SIESTA calculations at the LDA level were carried out for 10 crystals that contain phosphorus, and the resulting density, volume per atom and formation energy are tabulated below. The mean atomic mass given in the table is derived from the formula, not from the calculations.

```
crystal            mean atomic mass (u)  density (g/cm³)  volume per atom (Å³)  formation energy (eV/atom)
Na3P (P6_3/mmc)                    25.0             1.89                 21.96                       −0.40
Ga2InP3 (Cm)                       57.9             4.45                 21.59                       −0.31
CrAgP2Se6 (C2)                     69.6             5.24                 22.03                       −0.16
Ga4In4As3P5 (Cm)                   69.9             4.96                 23.38                       −0.27
Ga4In2As5P (Cm)                    76.2             5.32                 23.77                       −0.29
Ta3Nb3P2N4 (P1)                    78.3            10.66                 12.20                       −1.23
Mg2SnPI3 (P4/mmm)                  82.7             4.78                 28.75                       −0.80
TaNbP2 (Pc)                        84.0             9.14                 15.26                       −1.09
CdSnAsP (R3m)                      84.3             5.34                 26.20                       −0.03
In4As3P (I-42m)                    89.4             5.47                 27.12                       −0.22
```

- The highest density in the table is found for Ta3Nb3P2N4 (10.66 g/cm³), the lowest for Na3P (1.89 g/cm³).
- The mean atomic mass is mostly higher where the density is higher.
- This tendency is not followed by Ta3Nb3P2N4 and CdSnAsP. Although Ta3Nb3P2N4 has the higher density (10.66 g/cm³ against 5.34 g/cm³), its mean atomic mass is lower (78.3 u against 84.3 u).
- That CdSnAsP is less dense than Ta3Nb3P2N4 in spite of its heavier atoms is due to the space those atoms occupy. The volume per atom is 26.20 Å³, compared with 12.20 Å³ for Ta3Nb3P2N4, and since density is the mean atomic mass divided by the volume per atom, this is sufficient to make CdSnAsP the less dense crystal.

Such calculations give no indication of whether every one of these crystals can be made, and some of them exist only on paper.